Here you find 17 crystals of space group Pmn2_1 with their volume per atom and formation energy, all calculated with r2SCAN using the unnamed plane-wave code.

| crystal | volume per atom (Å³) | formation energy (eV/atom) |
|---|---|---|
| AuSnSb | 25.81 | −0.1012 |
| LaTaO4 | 24.32 | −3.2693 |
| PtSnSb | 23.55 | −0.4873 |
| YTaO4 | 21.90 | −3.3461 |
| Li3PS4 | 19.68 | −1.1005 |
| ScTaO4 | 19.47 | −3.3400 |
| PdPtGe2 | 16.29 | −0.4622 |
| CoAgSi2 | 14.89 | 0.1277 |
| NiPtSiGe | 14.29 | −0.4689 |
| HfWO5 | 14.24 | −2.8122 |
| GaCoCuAs | 13.78 | −0.0673 |
| GaInN2 | 13.34 | −0.3235 |
| SrIr2PbO6 | 12.36 | −1.3516 |
| CdSO4 | 12.24 | −1.5399 |
| HfWO4 | 11.93 | −2.7376 |
| ScInO3 | 11.10 | −2.6485 |
| SiCN2 | 8.93 | −0.0684 |

The formation energy and volume per atom columns show no clear relation to each other. The largest volume per atom in the table belongs to AuSnSb (25.81 Å³), the smallest to SiCN2 (8.93 Å³).